The table lists the net spin moment per atom and band gap of 8 crystals that contain bismuth, calculated with rSCAN in VASP 6.6.1. Structural relaxation preceded the calculations and was carried out with PBE. The mean atomic mass requires no calculation, since it is fixed by the chemical formula.

| crystal | structure | mean atomic mass (u) | net moment per atom (μB) | band gap (eV) |
|---|---|---|---|---|
| AlRuBi2O6 | R3 | 64 | 0.1 | 0.0 |
| LaTi2BiO6 | P4/mmm | 54 | 0.1 | 0.0 |
| AlFeBi2O6 | R3 | 60 | 0.5 | 1.7 |
| YFeBi2O6 | R3 | 66 | 0.5 | 1.9 |
| DyBi2ClO4 | P4/mmm | 85 | 0.6 | 0.5 |
| DyBi2O4F | P4/mmm | 83 | 0.6 | 0.2 |
| LiCo6Bi4 | P-6m2 | 109 | 0.8 | 0.0 |
| SrCaCr2Bi4 | P4mm | 133 | 1.0 | 0.0 |

Crystals with a higher mean atomic mass tend to have a larger net spin moment per atom. AlRuBi2O6 and AlFeBi2O6 depart from this tendency. AlRuBi2O6 has the higher mean atomic mass (64 u against 60 u), yet its net spin moment per atom (0.1 μB) is smaller than that of AlFeBi2O6 (0.5 μB).